The table gives calculated values for 9 crystals of two elements. It shows the formation energy and density. We used r2SCAN in GPAW for all of them.

```
crystal,structure,formation energy (eV/atom),density (g/cm³)
LaC2,I4/mmm,-0.394,5.27
RbAu5,P6/mmm,-0.219,13.27
V3Pt,Cu3Au type,-0.258,10.34
Hf3As4,I-43d,-0.914,10.39
TiCd,CsCl type,0.049,7.24
Zr5Te4,I4/m,-0.976,7.04
PtSn2,fluorite,-0.435,10.53
SiC,Iba2,0.446,3.30
YBi,rock salt,-1.154,7.83
```

We see no clear link between the formation energy and the density here. In the table, the formation energy ranges from −1.154 eV/atom for YBi to 0.446 eV/atom for SiC. So SiC has the highest formation energy and YBi the lowest formation energy.